### Computed density of states near the Fermi level and maximum atomic spin moment for point defects in crystals that contain manganese

The table lists the density of states near the Fermi level and maximum atomic spin moment of 9 point defects in crystals that contain manganese. All values were calculated with r2SCAN in the unnamed plane-wave code. The structures come from an earlier relaxation with PBE.

| crystal | crystal structure | defect | DOS within 0.4 eV of the Fermi level (states/eV per atom) | max. spin moment of an atom (μB) |
|---|---|---|---|---|
| Mn6SnBi | P-6m2 | Mn vacancy (12-fold site), cell of 23 atoms | 0.883 | 3.5 |
| Ta3Mn3Sb2 | Pmm2 | Ta-on-Sb antisite (site 1 of 2), cell of 32 atoms | 0.824 | 3.4 |
| Mn2P | P-62m | Te-doped, cell of 27 atoms | 0.543 | 3.1 |
| MnNiP | P-62m | Mn vacancy, cell of 26 atoms | 0.490 | 3.3 |
| MnHg | CsCl type | Hg-on-Mn antisite, cell of 32 atoms | 0.467 | 4.2 |
| MnPTe3 | – | Si-doped, sheet, cell of 30 atoms | 0.311 | 4.2 |
| MnAu2 | I4/mmm | Ga-doped, cell of 27 atoms | 0.278 | 4.2 |
| MnTe | NiAs type | Te vacancy, cell of 35 atoms | 0.267 | 4.3 |
| MnNi6O8 | Fm-3m | O vacancy (6-fold site), cell of 29 atoms | 0.141 | 2.6 |

The maximum atomic spin moment and the density of states near the Fermi level show no clear relation in this table.